Below are 15 crystals of four elements. Their mean nearest-neighbour distance and minimum direct gap come from calculations with PBE+D3(BJ), run in GPAW. Keep in mind that the mean atomic mass is fixed by the formula. It is not an outcome of the calculations.

<table>
<tr><th>crystal</th><th>structure</th><th>mean atomic mass (u)</th><th>mean nearest-neighbour distance (Å)</th><th>minimum direct gap (eV)</th></tr>
<tr><td>BaAuTeF</td><td>P4/nmm</td><td>120.22</td><td>2.7743</td><td>0.74</td></tr>
<tr><td>Sc2Bi2Te3Se3</td><td>Cm</td><td>112.76</td><td>2.7980</td><td>0.41</td></tr>
<tr><td>Sb2As2Te5Se</td><td>Pm</td><td>111.03</td><td>2.8463</td><td>0.27</td></tr>
<tr><td>In6Te3Se2S</td><td>Cm</td><td>105.14</td><td>2.7256</td><td>0.76</td></tr>
<tr><td>ZrHfSnSe6</td><td>P3m1</td><td>95.81</td><td>2.6906</td><td>0.89</td></tr>
<tr><td>Ga2Te2ICl</td><td>P2/m</td><td>92.83</td><td>2.4873</td><td>1.51</td></tr>
<tr><td>PtSnSe2S2</td><td>C2/m</td><td>89.31</td><td>2.4855</td><td>0.92</td></tr>
<tr><td>YTaBr7Cl</td><td>P1</td><td>86.46</td><td>2.5360</td><td>1.53</td></tr>
<tr><td>Ga7InSe7S</td><td>P3m1</td><td>74.23</td><td>2.4765</td><td>0.78</td></tr>
<tr><td>Zr2HfSeS5</td><td>P3m1</td><td>66.69</td><td>2.5633</td><td>0.99</td></tr>
<tr><td>ZrHfSnS6</td><td>P3m1</td><td>64.53</td><td>2.5576</td><td>1.51</td></tr>
<tr><td>ZrHfSeS5</td><td>Pm</td><td>63.62</td><td>2.3854</td><td>0.92</td></tr>
<tr><td>Cs2CaH2Cl2</td><td>P4/mmm</td><td>54.12</td><td>2.7470</td><td>3.86</td></tr>
<tr><td>Ti2BrN2Cl</td><td>Pmm2</td><td>39.85</td><td>2.1760</td><td>0.60</td></tr>
<tr><td>Li2Be2SeC</td><td>P4mm</td><td>20.48</td><td>2.0852</td><td>1.85</td></tr>
</table>

For most crystals here, the mean atomic mass and the mean nearest-neighbour distance change in the same direction. A higher mean atomic mass usually comes with a larger mean nearest-neighbour distance. Ga2Te2ICl and Cs2CaH2Cl2 go against this tendency. Ga2Te2ICl has the higher mean atomic mass of the two (92.83 u and 54.12 u), but its mean nearest-neighbour distance of 2.4873 Å is smaller than that of Cs2CaH2Cl2, which is 2.7470 Å. Sb2As2Te5Se has the largest mean nearest-neighbour distance in the table, 2.8463 Å. At the other end, Li2Be2SeC has the smallest mean nearest-neighbour distance, 2.0852 Å.